# Crystals of four elements: extinction coefficient at 193 nm, effective hole mass, volume per atom and median optical transition energy

Calculations with r2SCAN in VASP 6.6.1 supply the extinction coefficient at 193 nm, effective hole mass, volume per atom and median optical transition energy of 12 crystals of four elements, which the following table sets side by side.

```json
[
  {"crystal": "BaSrAs2O6 (Cm)", "extinction coefficient at 193 nm": 0.41, "hole mass (mₑ)": 0.93, "volume per atom (Å³)": 15.00, "median optical transition energy (eV)": 7.99},
  {"crystal": "Ba2BiSbO6 (R-3)", "extinction coefficient at 193 nm": 0.83, "hole mass (mₑ)": 0.77, "volume per atom (Å³)": 15.73, "median optical transition energy (eV)": 7.60},
  {"crystal": "Ba2ZrTiO6 (P4/mmm)", "extinction coefficient at 193 nm": 1.00, "hole mass (mₑ)": 1.35, "volume per atom (Å³)": 13.81, "median optical transition energy (eV)": 7.77},
  {"crystal": "AlGa4In3N8 (Pm)", "extinction coefficient at 193 nm": 1.23, "hole mass (mₑ)": 0.41, "volume per atom (Å³)": 12.80, "median optical transition energy (eV)": 6.96},
  {"crystal": "ScAg2BiS4 (P2/m)", "extinction coefficient at 193 nm": 1.63, "hole mass (mₑ)": 0.24, "volume per atom (Å³)": 20.91, "median optical transition energy (eV)": 3.70},
  {"crystal": "MgAg2SnSe4 (I-4)", "extinction coefficient at 193 nm": 1.65, "hole mass (mₑ)": 0.31, "volume per atom (Å³)": 27.36, "median optical transition energy (eV)": 4.63},
  {"crystal": "ZrTiPb2O6 (P4/mmm)", "extinction coefficient at 193 nm": 1.66, "hole mass (mₑ)": 0.47, "volume per atom (Å³)": 13.37, "median optical transition energy (eV)": 6.10},
  {"crystal": "ScAg2SbS4 (P2/m)", "extinction coefficient at 193 nm": 1.69, "hole mass (mₑ)": 0.19, "volume per atom (Å³)": 20.33, "median optical transition energy (eV)": 3.31},
  {"crystal": "ScAg2AsS4 (P2/m)", "extinction coefficient at 193 nm": 1.72, "hole mass (mₑ)": 0.21, "volume per atom (Å³)": 19.18, "median optical transition energy (eV)": 3.08},
  {"crystal": "CdCu2SiTe4 (I-42m)", "extinction coefficient at 193 nm": 2.04, "hole mass (mₑ)": 0.20, "volume per atom (Å³)": 28.01, "median optical transition energy (eV)": 3.66},
  {"crystal": "TaAlSn2O6 (Fm-3m)", "extinction coefficient at 193 nm": 2.29, "hole mass (mₑ)": 0.39, "volume per atom (Å³)": 11.90, "median optical transition energy (eV)": 5.75},
  {"crystal": "Mg3BeGe4P8 (C2)", "extinction coefficient at 193 nm": 2.50, "hole mass (mₑ)": 0.32, "volume per atom (Å³)": 20.89, "median optical transition energy (eV)": 4.70}
]
```

Crystals with a higher extinction coefficient at 193 nm mostly have a lower median optical transition energy. The trend does not hold for Mg3BeGe4P8 and ScAg2SbS4. The extinction coefficient at 193 nm of Mg3BeGe4P8 (2.50) exceeds that of ScAg2SbS4 (1.69), while the median optical transition energy of Mg3BeGe4P8 (4.70 eV) is higher than the 3.31 eV of ScAg2SbS4.

Another exception involves TaAlSn2O6 and ScAg2BiS4. The extinction coefficient at 193 nm of TaAlSn2O6 is higher, at 2.29 compared with 1.63, but its median optical transition energy is higher: 5.75 eV versus 3.70 eV. The extinction coefficient at 193 nm drops steadily down the group, as the series ScAg2AsS4 1.72, ScAg2SbS4 1.69, ScAg2BiS4 1.63 shows. The highest extinction coefficient at 193 nm belongs to Mg3BeGe4P8 (2.50) and the lowest to BaSrAs2O6 (0.41). Split the table in two: 3 crystals contain barium and average an extinction coefficient at 193 nm of 0.75, and the remaining ones average 1.82.